### Bulk modulus, lattice parameter a, longitudinal speed of sound and minimum direct gap in a set of crystals of space group P-3m1

For 6 crystals of space group P-3m1, the bulk modulus, lattice parameter a, longitudinal speed of sound and minimum direct gap were calculated with PBEsol using ABINIT 10.8.3, and the results are collected in the table below.

| crystal | bulk modulus (GPa) | a (Å) | longitudinal speed of sound (km/s) | minimum direct gap (eV) |
|---|---|---|---|---|
| AlGa2N3 | 243.06 | 2.948 | 8.60 | 2.535 |
| MgPb2SeS2 | 62.59 | 4.039 | 3.92 | 0.687 |
| ScGa2InO6 | 190.50 | 3.309 | 7.15 | 2.297 |
| Mg3P2 | 63.91 | 4.138 | 6.69 | 1.755 |
| Sc2AlN3 | 225.51 | 3.079 | 10.08 | 1.777 |
| Y2AlN3 | 186.36 | 3.285 | 7.59 | 1.381 |

As a rule, though not without exceptions, the crystals with a higher longitudinal speed of sound are also those with a higher bulk modulus. One departure from the trend involves Sc2AlN3 and AlGa2N3. The longitudinal speed of sound is 10.08 km/s for Sc2AlN3 and 8.60 km/s for AlGa2N3, whereas the bulk modulus is 225.51 GPa and 243.06 GPa respectively, so the bulk modulus of Sc2AlN3 is lower despite its higher longitudinal speed of sound.